**Copper interstitials and their calculated maximum shift of a host atom and defect formation energy**

I used VASP with rev-vdW-DF2 to calculate the maximum shift of a host atom and defect formation energy of 14 copper interstitials, and the table lists the results.

```
crystal    crystal structure                             defect  max. shift of a host atom (Å)  defect formation energy (eV)
Sc2Ge2Te5              P-3m1  Cu interstitial, cell of 37 atoms                            0.1                         0.665
WMoTe3Se                P3m1  Cu interstitial, cell of 25 atoms                            0.1                         1.509
ZrTiSeS3                P3m1  Cu interstitial, cell of 25 atoms                            0.2                        -0.077
WS2                 P6_3/mmc  Cu interstitial, cell of 25 atoms                            0.2                         1.759
WMoS4                  P-6m2  Cu interstitial, cell of 25 atoms                            0.2                         1.509
HfNbTe4                P-6m2  Cu interstitial, cell of 25 atoms                            0.2                        -0.050
SnPb2O3               P2_1/m  Cu interstitial, cell of 25 atoms                            0.2                         2.043
HfPtSe4                P-3m1  Cu interstitial, cell of 25 atoms                            0.2                         0.516
Pb2SeS                P4/nmm  Cu interstitial, cell of 33 atoms                            0.2                         1.200
WMoTe4                 P-6m2  Cu interstitial, cell of 25 atoms                            0.3                         1.455
NbWTe2Se2              P-6m2  Cu interstitial, cell of 25 atoms                            0.3                         0.122
TiSnSe2S2               P3m1  Cu interstitial, cell of 25 atoms                            0.3                        -0.145
TaMoTeSe3               P3m1  Cu interstitial, cell of 25 atoms                            0.3                         0.655
WO2                 P6_3/mmc  Cu interstitial, cell of 25 atoms                            0.8                         2.985
```

The defect formation energy is highest for the Cu interstitial in WO2 and lowest for the Cu interstitial in TiSnSe2S2, with values of 2.985 eV and -0.145 eV. The defect formation energy does not follow the maximum shift of a host atom in any evident way here. Crystals that contain tungsten, of which there are 6, average 1.556 eV in defect formation energy, while the others average 0.601 eV. The defect energies are for neutral defects, with atoms exchanged with the pure elements.